Computed bulk modulus and elastic constant C11 for a set of crystals of three elements

The table lists the bulk modulus and elastic constant C11 of 11 crystals of three elements, calculated with SevenNet-l3i5 in SevenNet.

\begin{tabular}{lrr}
\hline
crystal & bulk modulus (GPa) & C11 (GPa) \\
\hline
Hg2SeS (P6\_3mc) & 45.52 & 62.97 \\
AlInSe3 (P6\_3/mmc) & 59.29 & 81.25 \\
AlFe3C (Pm-3m) & 199.99 & 381.92 \\
VMnN2 (R-3m) & 300.31 & 433.51 \\
ScTaS2 (P-3m1) & 127.05 & 187.07 \\
MgSiAs2 (I-42d) & 58.03 & 84.54 \\
YGaO3 (P6\_3/mmc) & 162.63 & 227.19 \\
Ge3Sn3N8 (P-6) & 114.06 & 180.61 \\
LiPd2Ge (Heusler) & 123.63 & 130.06 \\
Al2PbC2 (P-3m1) & 106.57 & 230.86 \\
HfTiO2 (P-6) & 218.00 & 304.26 \\
\hline
\end{tabular}

At the two ends of the range in bulk modulus stand VMnN2, with 300.31 GPa, and Hg2SeS, with 45.52 GPa. Crystals with a higher bulk modulus tend to have a higher elastic constant C11 as well. ScTaS2 and Al2PbC2 depart from this. ScTaS2 has the higher bulk modulus (127.05 GPa against 106.57 GPa), yet its elastic constant C11 is lower (187.07 GPa against 230.86 GPa).